The following 6 crystals of three elements were calculated with r2SCAN+rVV10. The program was VASP. The table shows their Poisson's ratio, shear modulus and band gap.

```
crystal                     Poisson's ratio  shear modulus (GPa)  band gap (eV)
Hf2Se3S (P-3m1)                      0.2169                   25          0.857
CsCdCl3 (cubic perovskite)           0.2953                   18          2.476
Nb6AuPt (Pm-3)                       0.3229                   85          0.000
BeBrCl (Ima2)                        0.2410                    8          6.317
Pb3Te2Se (P-3m1)                     0.2535                   28          0.872
HgCdTe2 (P4/mmm)                     0.3229                   23          0.000
```

On the whole, the shear modulus is lower where the band gap is larger. This is a tendency, not a law. Not every pair follows this. Pb3Te2Se has a band gap of 0.872 eV, and HgCdTe2 one of 0.000 eV. The shear modulus of Pb3Te2Se is higher, however, at 28 GPa compared with 23 GPa.